### A comparison of outward shift of the neighbours, maximum shift of a host atom and gap between filled and empty levels in selenium vacancies

Using VASP with r2SCAN, the outward shift of the neighbours, maximum shift of a host atom and gap between filled and empty levels were calculated for 18 selenium vacancies, and the results are collected in the table below.

| crystal | crystal structure | defect | mean outward shift of neighbours (Å) | max. shift of a host atom (Å) | gap between filled and empty levels (eV) |
|---|---|---|---|---|---|
| TaSeS | – | Se vacancy, sheet, cell of 35 atoms | 0.399 | 0.99 | 0.00 |
| ZrSnSe2S2 | Cc | Se vacancy (next to 2 Sn and 1 Zr), cell of 23 atoms | 0.148 | 0.39 | 0.14 |
| Sn4Se5S3 | Cm | Se vacancy (site 1 of 3), cell of 23 atoms | 0.051 | 0.56 | 0.41 |
| RuSe2 | Pa-3 | Se vacancy, cell of 23 atoms | -0.009 | 0.33 | 0.37 |
| Ge2Sb2Se5 | – | Se vacancy (next to 3 Ge and 3 Sb), sheet, cell of 35 atoms | -0.043 | 0.33 | 0.00 |
| WSeS | – | Se vacancy, sheet, cell of 35 atoms | -0.045 | 0.15 | 1.31 |
| BiSbSe3 | – | Se vacancy (next to 3 Bi and 3 Sb), sheet, cell of 34 atoms | -0.060 | 0.46 | 0.87 |
| PbBi2Se4 | – | Se vacancy (3-fold site), sheet, cell of 27 atoms | -0.063 | 0.10 | 0.55 |
| MgSe | rock salt | Se vacancy, cell of 31 atoms | -0.093 | 0.16 | 1.08 |
| MgSn2Pb3Se6 | P3m1 | Se vacancy (site 5 of 6), cell of 35 atoms | -0.121 | 0.25 | 0.27 |
| Zn2SeS | R3m | Se vacancy (site 1 of 2), cell of 31 atoms | -0.147 | 0.73 | 1.86 |
| Zn5HgSe6 | Pm | Se vacancy (site 3 of 6), cell of 23 atoms | -0.172 | 0.96 | 1.11 |
| Zn2HgSeS2 | P3m1 | Se vacancy (next to 1 Hg and 3 Zn), cell of 35 atoms | -0.178 | 1.64 | 0.47 |
| Al4TeSeS2 | – | Se vacancy, sheet, cell of 31 atoms | -0.222 | 0.29 | 1.49 |
| Cd2TeSe | C222 | Se vacancy (site 2 of 2), cell of 23 atoms | -0.250 | 0.86 | 1.25 |
| Cd2SeS | R3m | Se vacancy (site 1 of 2), cell of 31 atoms | -0.300 | 0.71 | 1.38 |
| MgZnCd4Se6 | Cm | Se vacancy (site 5 of 6), cell of 35 atoms | -0.330 | 0.66 | 1.87 |
| NaCuSe | P4/nmm | Se vacancy, cell of 23 atoms | -0.386 | 1.17 | 1.09 |

When the crystals are compared, those with a larger outward shift of the neighbours usually show a smaller gap between filled and empty levels, though there may be exceptions. The Se vacancy in WSeS and the Se vacancy in Zn2HgSeS2 go against this tendency. The Se vacancy in WSeS has the larger outward shift of the neighbours of the two (-0.045 Å against -0.178 Å), but its gap between filled and empty levels (1.31 eV) is larger than that of the Se vacancy in Zn2HgSeS2 (0.47 eV). A mean gap between filled and empty levels of 1.50 eV is found for the 3 crystals that contain cadmium, while the other crystals have a mean of 0.73 eV.